### Calculated electron affinity and band gap of films that contain hydrogen

For each of 10 films that contain hydrogen, the table records the electron affinity and band gap as calculated with r2SCAN in GPAW. All structures used here had first been relaxed with PBEsol.

```
crystal         crystal structure                              film  electron affinity (eV)  band gap (eV)
Si4H(111)                       –  13 Å, H-capped, H at the surface                   3.726           1.18
LiAlH4(110)                 P-43m                            14.2 Å                   3.148           3.99
BaAlSiH(11-20)               P3m1                            10.8 Å                   3.141           0.67
KNaH2(001)                      –           11 Å, Na at the surface                   1.197           3.41
NaH(001)                rock salt                            21.6 Å                   0.605           3.81
NaBH4(001)               P4_2/nmc                             5.8 Å                   0.520           6.60
RbH(110)                rock salt                            12.6 Å                   0.464           2.85
KH(001)                         –            11 Å, K at the surface                   0.414           3.61
RbKH2(001)                      –           11 Å, Rb at the surface                   0.401           2.94
CsKH2(001)                      –           11 Å, Cs at the surface                   0.344           1.71
```

The electron affinity and the band gap show no clear relation in this table. LiAlH4(110) and BaAlSiH(11-20) have almost the same electron affinity (3.148 eV and 3.141 eV), but their band gaps differ clearly: 3.99 eV against 0.67 eV. Averaged over the 3 crystals that contain sodium, the band gap is 4.61 eV. The remaining crystals average 2.42 eV. Of the crystals listed, NaBH4(001) has the largest band gap, at 6.60 eV, and BaAlSiH(11-20) the smallest, at 0.67 eV.